Crystals of space group P-4m2: density and net spin moment per atom

Listed below are 18 crystals of space group P-4m2 with their density and net spin moment per atom, as calculated with PBE in VASP.

```
crystal     density (g/cm³)  net moment per atom (μB)
CdFeTe2                5.60                       0.0
MnFeCo2Ni4             8.56                       1.4
HfTi2TaO8              7.61                       0.1
Fe2Co3Ni3              8.70                       1.5
RbScCuN2               3.84                       0.1
Li2VTe2                3.98                       0.6
Zr2TiNbO8              5.67                       0.0
Fe3Ni3Pt2             12.06                       1.4
Mn2Ni3Ag3              8.90                       1.2
Na2CoNiAs2             4.79                       0.3
Mn3Co3Pt2             11.68                       1.8
RbMnCuN2               4.60                       0.6
ZrV3O8                 4.32                       0.2
FeNi3Pd3Pt            11.51                       0.8
La2FeMoSn2             7.21                       0.4
Ti3VO8                 3.88                       0.1
Fe3Pd3Pt2             12.68                       1.3
TiAl2GaSb4             4.46                       0.1
```

The crystals with the larger net spin moment per atom generally also had the higher density. Not every crystal followed this tendency. Li2VTe2, with a net spin moment per atom of 0.6 μB, had a larger net spin moment per atom than HfTi2TaO8 (0.1 μB), yet its density of 3.98 g/cm³ was lower than the 7.61 g/cm³ of HfTi2TaO8. Another exception was found for ZrV3O8 and Zr2TiNbO8. Although ZrV3O8 had the larger net spin moment per atom, at 0.2 μB compared with 0.0 μB for Zr2TiNbO8, its density (4.32 g/cm³) was lower than that of Zr2TiNbO8 (5.67 g/cm³). Fe3Pd3Pt2 showed the highest density in the table (12.68 g/cm³), while the lowest density, 3.84 g/cm³, was found for RbScCuN2. The 4 crystals that contain platinum had a mean density of 11.98 g/cm³, the others a mean of 5.87 g/cm³.